**Single layers: effective hole mass, energy above the bulk and mean nearest-neighbour distance**

We worked through 10 single layers in VASP 6.6.1, computing the effective hole mass, energy above the bulk and mean nearest-neighbour distance of each with PBE+D3(BJ), and the results went into the table below.

```
crystal,hole mass (mₑ),energy above the bulk (J/m²),mean nearest-neighbour distance (Å)
MgIn2Se4,1.004,0.30,2.5835
BiTeCl,0.441,0.30,2.9713
CaClF,1.524,0.31,2.5099
AlInS3,0.511,0.31,2.3968
GaInTe2,3.304,0.31,2.6971
GeSn3Se7S,0.359,0.36,2.6287
Zr2Se3S,0.183,0.43,2.6216
As4Se3S3,0.424,0.45,2.4260
HfPtSe3S,0.366,0.49,2.5151
As2Te3,0.290,0.56,2.7328
```

We saw effective hole mass run against energy above the bulk in the main, so that a higher energy above the bulk usually went with a smaller effective hole mass. CaClF and BiTeCl were among the cases that broke the trend. With 0.31 J/m², CaClF had an energy above the bulk that was higher than the 0.30 J/m² of BiTeCl, and still its effective hole mass of 1.524 mₑ was larger than the 0.441 mₑ of BiTeCl. The largest effective hole mass in the table belonged to GaInTe2 (3.304 mₑ), and the smallest effective hole mass belonged to Zr2Se3S (0.183 mₑ).